For 6 crystals with the bcc structure, the shear modulus, bulk modulus and lattice parameter a were calculated with r2SCAN, using the unnamed plane-wave code, and are summarised in the table.

```
crystal  shear modulus (GPa)  bulk modulus (GPa)  a (Å)
Sb                      23.8               64.87  3.776
Sc                      13.8               54.88  3.688
Li                       4.3               13.06  3.478
Cr                     140.8              279.32  2.829
Mn                      94.3              306.29  2.784
Ti                      11.3              100.83  3.253
```

At the ends of the range of the bulk modulus stand Mn (306.29 GPa) and Li (13.06 GPa). Crystals with a larger lattice parameter a tend to have a lower bulk modulus, though not without exceptions. The tendency does not hold for Sb compared with Li. With lattice parameter a values of 3.776 Å and 3.478 Å, their bulk moduli are 64.87 GPa and 13.06 GPa, so the bulk modulus of Sb is higher.